For 10 crystals of two elements we calculated the net spin moment per atom, density and mean nearest-neighbour distance with PBEsol in VASP, and the table collects the results. The column with the mean atomic mass needs no calculation at all. You can read it off the formula.

```
crystal,mean atomic mass (u),net moment per atom (μB),density (g/cm³),mean nearest-neighbour distance (Å)
MnO2 (Pnnm),29,0.000,5.329,1.87
CoO (R-3m),37,0.000,7.132,2.07
MnP (NiAs type),43,0.558,5.988,2.28
Fe3Co2 (I4/mmm),57,2.258,8.626,2.42
MnCo2 (I4/mcm),58,0.821,8.887,2.20
Co3Ge2 (P-6m2),64,0.379,8.589,2.30
SrEu (Cmmm),120,0.000,4.471,3.86
Ni4Ir5 (I4/mmm),133,0.126,17.396,2.59
PrPt3 (Cu3Au type),182,0.366,17.466,2.90
ErPt5 (P6/mmm),190,0.431,17.851,2.72
```

If you sort by mean nearest-neighbour distance, the mean atomic mass tends to climb along with it. It is a tendency, not a strict rule. SrEu and ErPt5 go against the trend. SrEu has the larger mean nearest-neighbour distance of the two (3.86 Å versus 2.72 Å), but its mean atomic mass of 120 u is lower than the 190 u we get for ErPt5. If you scan the mean nearest-neighbour distance column, the top value belongs to SrEu with 3.86 Å and the bottom value to MnO2 with 1.87 Å.